**Computed values for films with (0001) faces: work function, density of states near the Fermi level, surface energy and mean nearest-neighbour distance**

The table covers 9 films with (0001) faces. Its columns give the work function, density of states near the Fermi level, surface energy and mean nearest-neighbour distance, as calculated with PBE in VASP 6.6.1.

<table>
<tr><th>crystal</th><th>crystal structure</th><th>film</th><th>work function (eV)</th><th>DOS within 0.2 eV of the Fermi level (states/eV per atom)</th><th>surface energy (J/m²)</th><th>mean nearest-neighbour distance (Å)</th></tr>
<tr><td>Cs(0001)</td><td>hcp</td><td>8.8 Å</td><td>2.1</td><td>1.20</td><td>0.06</td><td>5.46</td></tr>
<tr><td>Li5Sn2(0001)</td><td>R-3m</td><td>13.2 Å</td><td>3.4</td><td>0.50</td><td>0.73</td><td>2.82</td></tr>
<tr><td>Ti3Sn(0001)</td><td>P6_3/mmc</td><td>9.5 Å</td><td>4.3</td><td>1.53</td><td>1.53</td><td>2.81</td></tr>
<tr><td>Mg3Au(0001)</td><td>P6_3/mmc</td><td>12.8 Å</td><td>3.3</td><td>0.34</td><td>0.87</td><td>2.77</td></tr>
<tr><td>Ti(0001)</td><td>hcp</td><td>4.6 Å</td><td>4.2</td><td>2.07</td><td>1.85</td><td>2.66</td></tr>
<tr><td>Ru(0001)</td><td>hcp</td><td>6.4 Å</td><td>5.0</td><td>0.95</td><td>2.55</td><td>2.60</td></tr>
<tr><td>Cu(0001)</td><td>hcp</td><td>6.4 Å</td><td>4.8</td><td>0.35</td><td>1.24</td><td>2.55</td></tr>
<tr><td>Co(0001)</td><td>hcp</td><td>14.1 Å</td><td>4.9</td><td>0.91</td><td>2.13</td><td>2.44</td></tr>
<tr><td>Ti2O3(0001)</td><td>R-3c</td><td>7.0 Å</td><td>3.2</td><td>1.26</td><td>1.54</td><td>1.93</td></tr>
</table>

Of the crystals in the table, Cs(0001) has the largest mean nearest-neighbour distance, at 5.46 Å. Ti2O3(0001) has the smallest, at 1.93 Å. The surface energy and the mean nearest-neighbour distance tend to move in opposite directions. A higher surface energy usually goes with a smaller mean nearest-neighbour distance. Ru(0001) and Ti2O3(0001) are an exception. Ru(0001) has the higher surface energy (2.55 J/m² against 1.54 J/m²). Yet its mean nearest-neighbour distance is larger, at 2.60 Å against 1.93 Å.